### Change in volume per atom, distance to the site's neighbours and density of states near the Fermi level for a set of point defects in crystals that contain tellurium

Here we present change in volume per atom, distance to the site's neighbours and density of states near the Fermi level for 8 point defects in crystals that contain tellurium, all calculated with PBEsol in GPAW 26.7.0.

| crystal | crystal structure | defect | change in volume (%) | mean distance to neighbours (Å) | DOS within 0.4 eV of the Fermi level (states/eV per atom) |
|---|---|---|---|---|---|
| GaInTe2 | P4/mmm | 25% Pb | 2.3 | 3.0798 | 0.4 |
| ReMoTe2S2 | Imm2 | I-doped, cell of 24 atoms | 1.9 | 2.6319 | 0.4 |
| Hg2TeS | R3m | I-doped, cell of 28 atoms | 1.3 | 3.0525 | 0.1 |
| Sb2Te3 | Immm | 16.7% Bi | 1.0 | 3.1362 | 0.6 |
| PtTeS | P3m1 | Bi-doped, cell of 27 atoms | 0.9 | 2.7332 | 0.3 |
| TaTeF2 | P4/mmm | Sb-doped, cell of 32 atoms | -0.2 | 2.6897 | 0.5 |
| CdPbTe2 | R-3m | 25% Al | -3.5 | 2.9458 | 0.2 |
| Te | P4/mmm | 12.5% Se | -4.0 | 3.0506 | 0.5 |

No clear trend links the change in volume per atom to the distance to the site's neighbours within this table. The change in volume per atom ranges from -4.0 % for Te with 12.5% Se to 2.3 % for GaInTe2 with 25% Pb. The 3 crystals that contain sulfur have a mean change in volume per atom of 1.4 %, compared with -0.9 % for the rest.